Change in volume per atom and maximum gap near the Fermi level of point defects in crystals that contain phosphorus from calculation

The following table summarizes the change in volume per atom and maximum gap near the Fermi level calculated for 19 point defects in crystals that contain phosphorus, where every calculation used HSE06 in the unnamed code.

```
crystal     crystal structure                      defect  change in volume (%)  max. gap near the Fermi level (eV)
MgGeP2                  I-42d                      25% Pb                 4.596                                 1.8
AlP               zinc blende                    12.5% Br                 3.971                                 1.3
GaP               zinc blende                    6.25% Bi                 2.799                                 1.8
Cu2AgPS4               Pmn2_1  Au-doped, cell of 32 atoms                 1.976                                 2.6
CdGeP2                  I-42d  Cl-doped, cell of 32 atoms                 1.925                                 1.2
Mg2PN3                 Cmc2_1                    8.33% As                 0.966                                 5.0
In7As4P3                   R3  Si-doped, cell of 28 atoms                 0.611                                 0.6
YP5                    P2_1/m  Ca-doped, cell of 36 atoms                 0.439                                 0.5
In3CuP2Te2              P-4m2  Si-doped, cell of 32 atoms                 0.358                                 0.8
Zn3P2                P4_2/nmc  Au-doped, cell of 40 atoms                 0.324                                 0.8
CaP                     P-62m  As-doped, cell of 72 atoms                 0.249                                 1.0
InP                  wurtzite  Nb-doped, cell of 36 atoms                -0.293                                 1.0
Ga3B4P7                 I-4m2                    16.7% Ge                -0.419                                 0.6
CdSnP2                  I-42d  Ga-doped, cell of 40 atoms                -1.196                                 1.2
AuPO4                    C2/c  Ge-doped, cell of 36 atoms                -1.214                                 2.0
ZnAlPS                    R3m   B-doped, cell of 64 atoms                -1.324                                 2.8
BeCdGe2P4                 I-4  Cu-doped, cell of 40 atoms                -1.911                                 1.6
CdP2                   Pna2_1  Zn-doped, cell of 24 atoms                -1.923                                 2.1
InHgPSe                   R3m                      25% Ga                -2.934                                 0.6
```

The change in volume per atom does not follow the maximum gap near the Fermi level in any evident way across this set. Averaged over the 4 crystals that contain indium, the maximum gap near the Fermi level is 0.8 eV, compared with 1.8 eV for the others.